### Results for crystals of space group P4mm that contain oxygen: electronic permittivity, density, formation energy and static permittivity

All values in the table come from PBEsol calculations in VASP, and they cover the electronic permittivity, density, formation energy and static permittivity of 9 crystals of space group P4mm that contain oxygen.

\begin{tabular}{lrrrr}
\hline
crystal & electronic relative permittivity & density (g/cm³) & formation energy (eV/atom) & static relative permittivity \\
\hline
SrTi2GeO6 & 5.424 & 4.554 & -2.781 & 65.90 \\
MgZnO2 & 4.204 & 5.285 & -2.107 & 15.92 \\
MgHfO3 & 3.917 & 6.200 & -2.963 & 28.44 \\
Mg2HfTiO6 & 4.019 & 4.804 & -2.899 & 26.16 \\
TiPbSO2 & 9.002 & 6.459 & -1.918 & 56.45 \\
MgTiO3 & 4.233 & 3.264 & -2.834 & 14.72 \\
CaTi2PbO6 & 6.419 & 6.059 & -2.820 & 77.41 \\
Sr2HfTiO6 & 4.975 & 6.417 & -3.371 & 61.86 \\
WSO6 & 5.365 & 5.410 & -1.391 & 69.80 \\
\hline
\end{tabular}

In terms of static permittivity, the range runs from 14.72 for MgTiO3 up to 77.41 for CaTi2PbO6. On the whole, the electronic permittivity rises with the static permittivity in this table. MgHfO3 doesn't follow this. Its static permittivity is higher than that of MgTiO3 (28.44 against 14.72), yet its electronic permittivity, 3.917, is lower than the 4.233 of MgTiO3.